Calculations with MACE-MPA-0 in MACE give the lattice parameter b and mean nearest-neighbour distance of 8 crystals of space group P2_1 that contain ruthenium, collected in the table below.

```
crystal,b (Å),mean nearest-neighbour distance (Å)
Ru2SiPb,5.08,2.49
Al2CoRu,4.74,2.44
Ru2SiSn,4.96,2.49
CoRuSi2,4.58,2.33
GaRu2P,4.83,2.35
CoRuSiGe,4.66,2.36
NiRuSi2,4.63,2.36
Ru2SiGe,4.81,2.43
```

Ru2SiPb tops the list for lattice parameter b with 5.08 Å, while CoRuSi2 comes last with 4.58 Å. Where the mean nearest-neighbour distance is larger, the lattice parameter b is mostly larger too.

Not every pair fits. With a mean nearest-neighbour distance of 2.44 Å, Al2CoRu is ahead of GaRu2P at 2.35 Å, but its lattice parameter b of 4.74 Å is smaller than the 4.83 Å of GaRu2P. The lattice parameter b climbs steadily along Ru2SiGe 4.81 Å, Ru2SiSn 4.96 Å, Ru2SiPb 5.08 Å, where one element is swapped for the next one down its group. On average, the lattice parameter b comes to 4.66 Å for the 3 crystals that contain cobalt, and to 4.86 Å for the rest.